Here we collect calculated values of the bulk modulus, shear modulus and minimum direct gap for 6 crystals that contain magnesium. Every value comes from LDA calculations run in CP2K.

| crystal | structure | bulk modulus (GPa) | shear modulus (GPa) | minimum direct gap (eV) |
|---|---|---|---|---|
| MgGeN2 | P3m1 | 144.20 | 78 | 0.375 |
| Mg2ZnCdO4 | P3m1 | 125.88 | 35 | 0.842 |
| MgZnO2 | Pmn2_1 | 139.63 | 43 | 1.629 |
| Mg2Si | antifluorite | 56.88 | 49 | 1.803 |
| Mg3SeS2 | I-4m2 | 55.23 | 19 | 2.653 |
| Mg3ZnF8 | Pmmm | 111.71 | 46 | 5.162 |

The largest minimum direct gap in the table belongs to Mg3ZnF8, at 5.162 eV, and the smallest to MgGeN2, at 0.375 eV. The bulk modulus and the minimum direct gap tend to move in opposite directions: a higher bulk modulus mostly goes with a smaller minimum direct gap. Compare MgZnO2 with Mg2ZnCdO4. The bulk modulus is 139.63 GPa for MgZnO2 and 125.88 GPa for Mg2ZnCdO4, so MgZnO2 has the higher bulk modulus, but its minimum direct gap is larger: 1.629 eV against 0.842 eV.